Below you will find density and volume per atom of 7 crystals of space group Pmmm. The numbers come from PBE calculations run in VASP 6.6.1. Keep in mind that the mean atomic mass is taken from the formula rather than calculated.

```json
[
  {"crystal": "ErInC", "density (g/cm³)": 8.7, "mean atomic mass (u)": 98.03, "volume per atom (Å³)": 18.70},
  {"crystal": "SnBiO2", "density (g/cm³)": 7.9, "mean atomic mass (u)": 89.92, "volume per atom (Å³)": 18.83},
  {"crystal": "Hf3F", "density (g/cm³)": 12.2, "mean atomic mass (u)": 138.62, "volume per atom (Å³)": 18.86},
  {"crystal": "SrHfO", "density (g/cm³)": 7.5, "mean atomic mass (u)": 94.04, "volume per atom (Å³)": 20.69},
  {"crystal": "NbBiF", "density (g/cm³)": 7.9, "mean atomic mass (u)": 106.96, "volume per atom (Å³)": 22.55},
  {"crystal": "SnCl", "density (g/cm³)": 4.5, "mean atomic mass (u)": 77.08, "volume per atom (Å³)": 28.15},
  {"crystal": "SnTe", "density (g/cm³)": 6.5, "mean atomic mass (u)": 123.16, "volume per atom (Å³)": 31.27}
]
```

- The highest density in the table belongs to Hf3F, at 12.2 g/cm³, and the lowest to SnCl, at 4.5 g/cm³.
- Sorting by volume per atom mostly sorts by density in reverse: crystals with a larger volume per atom generally show a lower density.
- Compare Hf3F with ErInC: Hf3F has the larger volume per atom, 18.86 Å³ against 18.70 Å³, and still its density is higher, 12.2 g/cm³ against 8.7 g/cm³.
- Hf3F has the larger volume per atom, yet it is the denser of the two. The reason is that its atoms are heavier on average, 138.62 u against 98.03 u for ErInC.
- Crystals that contain tin (3 of them) average 6.3 g/cm³ in density, compared with 9.1 g/cm³ for the remainder.